On the lattice parameter b and Young's modulus of crystals of space group Pm that contain selenium

Below are lattice parameter b and Young's modulus of 16 crystals of space group Pm that contain selenium, all computed with PET-OMAD-S+D3(BJ) using UPET.

| crystal | b (Å) | Young's modulus (GPa) |
|---|---|---|
| ZnCd3Te2Se2 | 4.30 | 41.03 |
| WMoSe2S2 | 3.17 | 121.80 |
| Mo4TeSe4S3 | 3.21 | 111.71 |
| Mo4Te3Se2S3 | 3.26 | 96.56 |
| W2Mo2TeSe7 | 3.26 | 116.83 |
| Bi4Sb4Te6Se5S | 4.13 | 56.43 |
| MoTeSe | 3.33 | 98.84 |
| Bi4Sb4Te6Se3S3 | 4.11 | 57.67 |
| MgZn2CdSe4 | 4.06 | 51.96 |
| W2Mo2SeS7 | 3.13 | 126.97 |
| W2Mo2Te5SeS2 | 3.33 | 104.92 |
| WMoTeSe2S | 3.25 | 109.81 |
| ZnCd3TeSe2S | 4.21 | 43.46 |
| BiSb3Te4Se2 | 4.15 | 53.93 |
| Bi4Sb4Te6SeS5 | 4.09 | 57.77 |
| Mo4Te2Se5S | 3.27 | 107.60 |

Where the Young's modulus is higher, the lattice parameter b is usually smaller. An exception: Bi4Sb4Te6Se5S has the higher Young's modulus (56.43 GPa against 51.96 GPa for MgZn2CdSe4) but a larger lattice parameter b (4.13 Å against 4.06 Å).

Compared with Mo4Te3Se2S3, W2Mo2Te5SeS2 too has a higher Young's modulus (104.92 GPa to 96.56 GPa) and yet a larger lattice parameter b (3.33 Å to 3.26 Å). The Young's modulus spans from 41.03 GPa for ZnCd3Te2Se2 to 126.97 GPa for W2Mo2SeS7. Averaged over the 9 crystals that contain molybdenum, the Young's modulus is 110.56 GPa. For the rest it is 51.75 GPa.